Crystals of space group Pmn2_1: volume per atom and density

We calculated the volume per atom and density of 11 crystals of space group Pmn2_1 with PBE, using GPAW, and the results are listed below. Unlike the other columns, the mean atomic mass is taken from the formula and not from the calculations.

```json
[
  {"crystal": "OsSnTe", "mean atomic mass (u)": 145.5, "volume per atom (Å³)": 22.299, "density (g/cm³)": 10.8},
  {"crystal": "MgZnTe2", "mean atomic mass (u)": 86.2, "volume per atom (Å³)": 31.808, "density (g/cm³)": 4.5},
  {"crystal": "NiIrSi2", "mean atomic mass (u)": 76.8, "volume per atom (Å³)": 13.563, "density (g/cm³)": 9.4},
  {"crystal": "Mn2GaSi", "mean atomic mass (u)": 51.9, "volume per atom (Å³)": 13.148, "density (g/cm³)": 6.6},
  {"crystal": "GaNi2As", "mean atomic mass (u)": 65.5, "volume per atom (Å³)": 13.824, "density (g/cm³)": 7.9},
  {"crystal": "ZrTiSi2", "mean atomic mass (u)": 48.8, "volume per atom (Å³)": 16.349, "density (g/cm³)": 5.0},
  {"crystal": "Hf2SiPb", "mean atomic mass (u)": 148.1, "volume per atom (Å³)": 21.038, "density (g/cm³)": 11.7},
  {"crystal": "OsSnSe", "mean atomic mass (u)": 129.3, "volume per atom (Å³)": 20.060, "density (g/cm³)": 10.7},
  {"crystal": "SrHfRu2Ge2", "mean atomic mass (u)": 102.3, "volume per atom (Å³)": 19.480, "density (g/cm³)": 8.7},
  {"crystal": "OsSnS", "mean atomic mass (u)": 113.7, "volume per atom (Å³)": 18.470, "density (g/cm³)": 10.2},
  {"crystal": "Ti2SiSn", "mean atomic mass (u)": 60.6, "volume per atom (Å³)": 17.795, "density (g/cm³)": 5.7}
]
```

Among these crystals, MgZnTe2 has the largest volume per atom (31.808 Å³) and Mn2GaSi the smallest (13.148 Å³). If you compare pairs of crystals, the one with the larger volume per atom mostly also has the higher mean atomic mass.

Not every pair follows this. For MgZnTe2 the volume per atom is 31.808 Å³ and the mean atomic mass is 86.2 u. For OsSnSe they are 20.060 Å³ and 129.3 u. So the larger volume per atom here comes with the lower mean atomic mass. A further counterexample: ZrTiSi2 has a larger volume per atom than NiIrSi2 (16.349 Å³ and 13.563 Å³), yet the mean atomic mass of ZrTiSi2 is lower, at 48.8 u against 76.8 u for NiIrSi2. The mean volume per atom is 16.379 Å³ for the 5 crystals that contain silicon and 20.990 Å³ for all others. Replacing one element by the next heavier member of its group raises the volume per atom at each step: OsSnS 18.470 Å³, OsSnSe 20.060 Å³, OsSnTe 22.299 Å³.